Using LDA in PySCF 2.15.1, the minimum direct gaps were calculated for 6 crystals of space group P-43m, and these values make up the table below. For the structures, I used geometries that had been relaxed earlier with PBE. It should be said that the mean atomic mass does not come from the calculations but simply from the formula of each crystal.

```
crystal   mean atomic mass (u)  minimum direct gap (eV)
MgZn3S4                  43.59                      1.9
ZnCd3Se4                 89.81                      0.3
Cd4Se3S                  89.83                      0.3
SiC7                     14.02                      3.2
ZnCd3S4                  66.36                      0.9
ZnCd3Te4                114.13                      0.5
```

In the series ZnCd3S4 0.9 eV, ZnCd3Se4 0.3 eV, ZnCd3Te4 0.5 eV, only one element changes as it moves down a group of the periodic table, but the minimum direct gap neither rises nor falls all the way. The minimum direct gap and the mean atomic mass appear to be inversely linked, since a larger minimum direct gap generally comes with a lower mean atomic mass in this set. An example that breaks the trend is ZnCd3Te4, whose minimum direct gap of 0.5 eV is larger than the 0.3 eV of ZnCd3Se4, but whose mean atomic mass of 114.13 u is higher than the 89.81 u of ZnCd3Se4.